We calculated the effective electron mass and band gap of 7 sheets that contain selenium with GLLB-SC, using GPAW 26.7.0. The table shows the results. Before these calculations, the structures were relaxed with a different method, PBE+D3(BJ).

| crystal | form | electron mass (mₑ) | band gap (eV) |
|---|---|---|---|
| MoSe2 | single layer | 0.542 | 2.1 |
| ZrSeS | single layer | 0.449 | 1.5 |
| HfSe2 | single layer | 0.351 | 1.2 |
| GaInSe2 | 2 layers | 0.168 | 2.1 |
| Bi2Se3 | 3 layers | 0.127 | 0.9 |
| BiSb3Te4Se2 | single layer | 0.116 | 1.3 |
| Bi2Sb2Te5Se | 2 layers | 0.113 | 0.9 |

The 3 crystals that contain bismuth have a mean band gap of 1.0 eV, while the others have one of 1.7 eV. The effective electron mass and the band gap tend to rise together: a larger effective electron mass usually goes with a larger band gap. An exception is ZrSeS, whose effective electron mass of 0.449 mₑ is larger than that of GaInSe2 (0.168 mₑ), while its band gap, 1.5 eV, is smaller than that of GaInSe2, 2.1 eV.